This table holds calculated maximum atomic spin moment, mean nearest-neighbour distance and work function for 8 films with (001) faces. The calculations used PBE and were run in VASP.

| crystal | crystal structure | film | max. spin moment of an atom (μB) | mean nearest-neighbour distance (Å) | work function (eV) |
|---|---|---|---|---|---|
| VF2(001) | rutile | 6.6 Å | 2.745 | 2.025 | 2.606 |
| MnO(001) | rock salt | 8.9 Å | 4.393 | 2.223 | 3.151 |
| Mn2Fe3(001) | – | 7 Å, Mn at the surface | 3.478 | 2.454 | 3.822 |
| Fe4Ni(001) | I4/mmm | 14.2 Å | 2.861 | 2.443 | 3.882 |
| Fe2Ni3(001) | – | 13 Å, Ni at the surface | 2.725 | 2.462 | 4.436 |
| MnGe(001) | P2_13 | 4.8 Å | 2.857 | 2.467 | 4.514 |
| Fe(001) | fcc | 14.0 Å | 2.691 | 2.461 | 4.695 |
| Ni(001) | fcc | 3.5 Å | 0.726 | 2.403 | 5.008 |

MnO(001) has the largest maximum atomic spin moment in the table, at 4.393 μB. Ni(001) has the smallest, at 0.726 μB. Crystals with a larger maximum atomic spin moment mostly have a smaller work function. The tendency does not hold for Mn2Fe3(001) and VF2(001). Here Mn2Fe3(001) has the larger maximum atomic spin moment, 3.478 μB against 2.745 μB, but a larger work function, 3.822 eV against 2.606 eV. Compare VF2(001) (maximum atomic spin moment 2.745 μB, work function 2.606 eV) with Fe2Ni3(001) (maximum atomic spin moment 2.725 μB, work function 4.436 eV). The maximum atomic spin moments are close, the work functions clearly differ.